Films with (001) faces that contain aluminium compared by density of states near the Fermi level, work function and mean nearest-neighbour distance

This memo covers 8 films with (001) faces that contain aluminium. Their density of states near the Fermi level, work function and mean nearest-neighbour distance come from PBEsol calculations run in VASP and are given in the table that follows.

| crystal | crystal structure | film | DOS within 0.2 eV of the Fermi level (states/eV per atom) | work function (eV) | mean nearest-neighbour distance (Å) |
|---|---|---|---|---|---|
| Al2NiPt3(001) | – | 7 Å, Ni at the surface | 0.8 | 5.143 | 2.51 |
| AlNiRu(001) | Cmcm | 7.5 Å | 1.0 | 4.698 | 2.49 |
| MnAl2FeSn2(001) | P-4m2 | 17.9 Å | 0.7 | 4.567 | 2.56 |
| Al4CuRh(001) | – | 13 Å, Rh at the surface | 0.4 | 4.482 | 2.54 |
| Al(001) | fcc | 10.0 Å | 0.5 | 4.348 | 2.84 |
| Al2Cu(001) | Immm | 12.4 Å | 0.3 | 4.031 | 2.65 |
| Y2Al3As2(001) | – | 14 Å, As at the surface | 0.3 | 3.676 | 2.73 |
| Al2Co(001) | I4/mmm | 16.6 Å | 0.7 | 3.052 | 2.47 |

The mean nearest-neighbour distance spans a range from 2.47 Å for Al2Co(001) up to 2.84 Å for Al(001). The table shows an inverse tendency between mean nearest-neighbour distance and density of states near the Fermi level. A larger mean nearest-neighbour distance mostly comes with a lower density of states near the Fermi level. A counterexample: Al(001) (mean nearest-neighbour distance 2.84 Å, density of states near the Fermi level 0.5 states/eV per atom) and Al2Cu(001) (mean nearest-neighbour distance 2.65 Å, density of states near the Fermi level 0.3 states/eV per atom). The mean nearest-neighbour distance of Al(001) is larger, yet its density of states near the Fermi level is higher.